Table of refractive index at 589 nm with excitons and exciton binding energy for crystals that contain barium

Listed below are the refractive index at 589 nm with excitons and exciton binding energy of 18 crystals that contain barium. The numbers come from calculations with HSE06+BSE as the method and VASP as the code. All calculations start from structures that were relaxed earlier with r2SCAN. The mean atomic mass is given for reference and is obtained from the formula alone.

| crystal | structure | refractive index at 589 nm, with excitons | mean atomic mass (u) | binding energy of the lowest direct exciton (eV) |
|---|---|---|---|---|
| BaF2 | P-62m | 1.66 | 58.4 | 1.15 |
| Ba3P2O8 | R-3m | 1.86 | 46.3 | 0.81 |
| Ba2Nb2O7 | C2/m | 1.89 | 52.0 | 1.67 |
| Ba3As2O8 | R-3m | 1.91 | 53.1 | 1.09 |
| BaO2 | I4/mmm | 1.91 | 56.4 | 0.93 |
| BaMoO4 | I4_1/a | 1.95 | 49.5 | 2.03 |
| BaMgC4 | Cmmm | 1.98 | 34.9 | 0.62 |
| Ba3Nb2O8 | R-3m | 1.99 | 55.8 | 1.22 |
| Ba2ZrO4 | I4/mmm | 2.11 | 61.4 | 0.52 |
| Ba2GeO4 | I4/mmm | 2.12 | 58.8 | 0.56 |
| BaSrTaAlO6 | F-43m | 2.17 | 52.9 | 0.76 |
| Ba2TaAlO6 | Fm-3m | 2.20 | 57.9 | 0.76 |
| Ba2ScTaO6 | Fm-3m | 2.20 | 59.7 | 0.61 |
| BaSrNbAlO6 | F-43m | 2.23 | 44.1 | 0.77 |
| Ba2NbAlO6 | Fm-3m | 2.26 | 49.1 | 0.79 |
| Ba3TiSn2O9 | P-3m1 | 2.26 | 56.1 | 0.61 |
| Ba2TaFeO6 | Fm-3m | 2.36 | 60.7 | 0.50 |
| BaTiO3 | Amm2 | 2.42 | 46.6 | 0.43 |

- Crystals with a higher refractive index at 589 nm with excitons tend to have a smaller exciton binding energy.
- The refractive index at 589 nm with excitons of Ba2NbAlO6 is higher than that of Ba2ZrO4, 2.26 compared with 2.11, and still its exciton binding energy is larger: 0.79 eV for Ba2NbAlO6, 0.52 eV for Ba2ZrO4.
- The exciton binding energy spans from 0.43 eV for BaTiO3 to 2.03 eV for BaMoO4.